Computed density and mean nearest-neighbour distance for a set of crystals of space group Cmmm that contain oxygen

Calculations with SevenNet-0 in SevenNet gave the density and mean nearest-neighbour distance of the 12 crystals of space group Cmmm that contain oxygen shown below. Mean atomic masses are taken from the formulas, not from the calculations.

```
crystal     density (g/cm³)  mean nearest-neighbour distance (Å)  mean atomic mass (u)
MoTe2O9                 4.5                                 1.93                  41.3
Ba2SrSn3O9              6.6                                 2.25                  57.5
Cr2SO9                  3.3                                 1.73                  23.3
TaRuO4                  8.4                                 2.01                  57.7
Ba3Zr2SnO9              6.3                                 2.28                  57.1
HfSnO4                  7.9                                 2.09                  60.2
NbSO                    4.9                                 2.20                  47.0
Ba3Ti2SnO9              6.3                                 2.18                  51.4
ZrSnO4                  5.8                                 2.10                  45.7
SbPO4                   5.4                                 1.80                  36.1
HfGe3O8                 6.9                                 1.93                  43.7
Li3TaNb2O9              4.7                                 2.05                  35.4
```

- Crystals with a higher mean atomic mass tend to have a higher density as well.
- An exception is Ba3Zr2SnO9. With a higher mean atomic mass than HfGe3O8 (57.1 u and 43.7 u), it has the lower density (6.3 g/cm³ and 6.9 g/cm³).
- The volume per atom of Ba3Zr2SnO9 is 15.164 Å³, that of HfGe3O8 is 10.511 Å³. Since density is mean atomic mass over volume per atom, the larger volume makes Ba3Zr2SnO9 less dense than HfGe3O8, despite its heavier atoms.